### Table of volume per atom, minimum optical phonon frequency, maximum zone-centre phonon frequency without LO shift and minimum direct gap for crystals that contain aluminium

Using VASP with PBE, volume per atom, minimum optical phonon frequency, maximum zone-centre phonon frequency without LO shift and minimum direct gap were computed for 7 crystals that contain aluminium, and these values make up the table below.

```
crystal     structure  volume per atom (Å³)  min. optical phonon at Γ (cm⁻¹)  max. phonon at Γ, no LO shift (cm⁻¹)  minimum direct gap (eV)
Al3InAs4        P-4m2                 24.92                               57                                   365                     1.03
Al3GaAs2P2       Fmm2                 22.18                              104                                   406                     1.50
Al3BN4           Pmm2                  9.41                              205                                   881                     2.89
Al3SbP2          P3m1                 23.71                               62                                   424                     0.65
Al4Sb3As        P-4m2                 28.48                               59                                   338                     0.87
AlSb         wurtzite                 30.24                               47                                   311                     0.93
Al4BiSb3        P-4m2                 30.96                               43                                   322                     0.76
```

Next, set volume per atom against minimum optical phonon frequency. On the whole, the crystals with a larger volume per atom are those with a lower minimum optical phonon frequency. Al4Sb3As runs against this trend. Its volume per atom is larger than that of Al3InAs4 (28.48 Å³ against 24.92 Å³), yet its minimum optical phonon frequency is higher (59 cm⁻¹ against 57 cm⁻¹). If only the 4 crystals that contain antimony are taken, the mean volume per atom is 28.35 Å³. Without them it is 18.84 Å³.